Effective electron mass and band gap calculated for crystals of space group C2/c

Calculations with LDA, run in SIESTA 5.4.2, gave the effective electron mass and band gap of 6 crystals of space group C2/c, which are listed in the table. Before these calculations, the structures were relaxed with PBE.

| crystal | electron mass (mₑ) | band gap (eV) |
|---|---|---|
| Li4B2O5 | 0.8 | 4.8 |
| Na4B2O5 | 0.5 | 3.5 |
| Mg3Al2N4 | 0.3 | 2.8 |
| Ga2Ge2O7 | 0.3 | 2.2 |
| Li5TiP3 | 0.6 | 0.6 |
| Ag3PO4 | 0.6 | 0.4 |

No clear connection between the effective electron mass and the band gap was found in this set.